**Tabulated work function and surface energy of films with (110) faces**

Calculations with PBEsol in SIESTA 5.4.2 provided the work function and surface energy of 12 films with (110) faces, which are listed in the table below.

| crystal | crystal structure | film | work function (eV) | surface energy (J/m²) |
|---|---|---|---|---|
| Ba2LiOsO6(110) | Fm-3m | 8.6 Å | 3.994 | 0.82 |
| ZrTiN2(110) | P4/mmm | 6.6 Å | 2.377 | 1.57 |
| Al2NiPt(110) | P4/mmm | 10.5 Å | 4.747 | 1.61 |
| AlCoAgPt(110) | F-43m | 8.6 Å | 4.673 | 1.63 |
| RuO2(110) | I4_1/amd | 6.7 Å | 4.609 | 1.77 |
| ZnNi(110) | P4/mmm | 3.8 Å | 3.978 | 2.43 |
| Ta2AlCu(110) | Pmmm | 6.9 Å | 4.350 | 2.47 |
| NbP(110) | I4_1md | 7.0 Å | 3.878 | 2.55 |
| MnCo2Si(110) | Heusler | 7.9 Å | 4.671 | 2.70 |
| Ni2Pt(110) | I4/mmm | 3.7 Å | 5.101 | 2.79 |
| HfTiN(110) | Pmn2_1 | 8.0 Å | 2.586 | 2.81 |
| FeW3(110) | Fm-3m | 4.4 Å | 4.491 | 3.29 |

No clear trend connects the surface energy with the work function among these crystals. The work function of Ni2Pt(110) is 5.101 eV and that of HfTiN(110) is 2.586 eV, a clear difference, even though their surface energy is nearly equal at 2.79 J/m² and 2.81 J/m². The highest surface energy in the table belongs to FeW3(110) (3.29 J/m²), the lowest to Ba2LiOsO6(110) (0.82 J/m²).